Listed below are the calculated bulk modulus and longitudinal speed of sound of 11 crystals that contain phosphorus. The calculations were done with PBE in VASP 6.6.1. The mean atomic mass in the table is not a result of the calculations. It follows directly from the chemical formula.

| crystal | bulk modulus (GPa) | mean atomic mass (u) | longitudinal speed of sound (km/s) |
|---|---|---|---|
| Cs2Na2PBr (P4mm) | 12 | 70.45 | 2.561 |
| In2AsP (R3m) | 54 | 83.88 | 4.268 |
| In3SbAsP (Cm) | 47 | 95.35 | 3.922 |
| LaP (rock salt) | 73 | 84.94 | 5.095 |
| Al4PN3 (P-43m) | 149 | 22.62 | 9.449 |
| Al3GaP4 (P-43m) | 81 | 34.32 | 7.293 |
| Sr2PH (P4/mmm) | 39 | 51.81 | 4.653 |
| Al4SbAsP2 (Amm2) | 68 | 45.82 | 6.116 |
| Mg4PCl5 (P-62m) | 33 | 30.54 | 4.965 |
| AlInSbP (Pm) | 53 | 73.63 | 4.574 |
| Al2In2As3P (Pmm2) | 61 | 67.42 | 4.898 |

Looking down the table, one sees that the longitudinal speed of sound mostly follows the bulk modulus: crystals with a higher bulk modulus usually have a higher longitudinal speed of sound. A comparison of In2AsP with Mg4PCl5 runs against this tendency: In2AsP has a higher bulk modulus (54 GPa against 33 GPa), and yet its longitudinal speed of sound, 4.268 km/s, is lower than the 4.965 km/s of Mg4PCl5. The mean longitudinal speed of sound is 6.466 km/s for the 5 crystals that contain aluminium and 4.244 km/s for all other entries. Of all entries, Al4PN3 shows the highest longitudinal speed of sound, at 9.449 km/s, while Cs2Na2PBr shows the lowest longitudinal speed of sound, at 2.561 km/s.